### Minimum direct gaps of crystals that contain scandium

Values of minimum direct gaps for 9 crystals that contain scandium follow. They were calculated with r2SCAN in VASP 6.6.1. The crystal structures had been relaxed with PBE before these calculations. Mean atomic masses follow from the formulas, not from the calculations.

<table>
<tr><th>crystal</th><th>structure</th><th>minimum direct gap (eV)</th><th>mean atomic mass (u)</th></tr>
<tr><td>Sc6GaN7</td><td>R-3m</td><td>1.55</td><td>31.3</td></tr>
<tr><td>Sc4InN5</td><td>C2/m</td><td>1.70</td><td>36.5</td></tr>
<tr><td>Sc2AlInN4</td><td>P2/m</td><td>1.94</td><td>36.0</td></tr>
<tr><td>Sc2GaInN4</td><td>I-4m2</td><td>2.04</td><td>41.3</td></tr>
<tr><td>ScZnGaO4</td><td>R3m</td><td>2.73</td><td>34.9</td></tr>
<tr><td>Sc2Zn2O5</td><td>P6_3/mmc</td><td>2.96</td><td>33.4</td></tr>
<tr><td>ScBN2</td><td>R3m</td><td>2.96</td><td>20.9</td></tr>
<tr><td>La2ScAlO6</td><td>P-6m2</td><td>3.75</td><td>44.6</td></tr>
<tr><td>Sc2Si2O7</td><td>C2/m</td><td>5.03</td><td>23.5</td></tr>
</table>

The minimum direct gap does not follow the mean atomic mass in any clear way here. Of all entries, Sc2Si2O7 has the largest minimum direct gap and Sc6GaN7 the smallest minimum direct gap, at 5.03 eV and 1.55 eV. The 4 crystals that contain oxygen have a mean minimum direct gap of 3.62 eV, the others one of 2.04 eV. These calculations do not show whether all of these crystals can be made. Some exist only on paper.